### Change in volume per atom and distance to the site's neighbours of point defects in crystals that contain germanium

Table 1 lists the change in volume per atom and distance to the site's neighbours of 13 point defects in crystals that contain germanium, calculated at the PBEsol level with GPAW 26.7.0.

```
crystal   crystal structure                                                             defect  change in volume (%)  mean distance to neighbours (Å)
Si15Ge                 Amm2                                          B-doped, cell of 32 atoms                -2.959                             2.07
GeSeS            I2_12_12_1                                         Si-doped, cell of 36 atoms                -0.436                             2.22
Si7Ge                    Pm                                                            14.3% P                -2.014                             2.34
Si3Ge2Sn               P3m1  P-doped, +1% biaxial strain in the (0001) plane, cell of 24 atoms                -1.236                             2.38
SiGe5                  P3m1                                                            2.5% Ga                -0.086                             2.43
Ge                 P6_3/mmc                                                           1.39% Li                -0.301                             2.43
SiGe2                  F222                       5% As, −1% biaxial strain in the (110) plane                 0.195                             2.44
SiGe3                  P3m1                                         In-doped, cell of 32 atoms                 1.278                             2.54
Ge3C2S2                  P3                                         Sb-doped, cell of 28 atoms                 2.133                             2.55
Si2GeSn               P-4m2                      25% Mg, +2% biaxial strain in the (001) plane                 0.814                             2.59
WSiGe                  C2/m                                         Al-doped, cell of 36 atoms                 0.387                             2.68
Si3Ge7                  R3m                                         Bi-doped, cell of 30 atoms                 3.121                             2.71
Li2ZnGe               F-43m                                         In-doped, cell of 32 atoms                 4.137                             2.79
```

In-doped Li2ZnGe shows the largest change in volume per atom in the set, 4.137 %, and B-doped Si15Ge the smallest, -2.959 %. There is a clear tendency for the distance to the site's neighbours to be larger in crystals whose change in volume per atom is larger. Exceptions do occur. In-doped SiGe3 has a larger change in volume per atom than Al-doped WSiGe (1.278 % against 0.387 %), yet its distance to the site's neighbours is smaller (2.54 Å against 2.68 Å).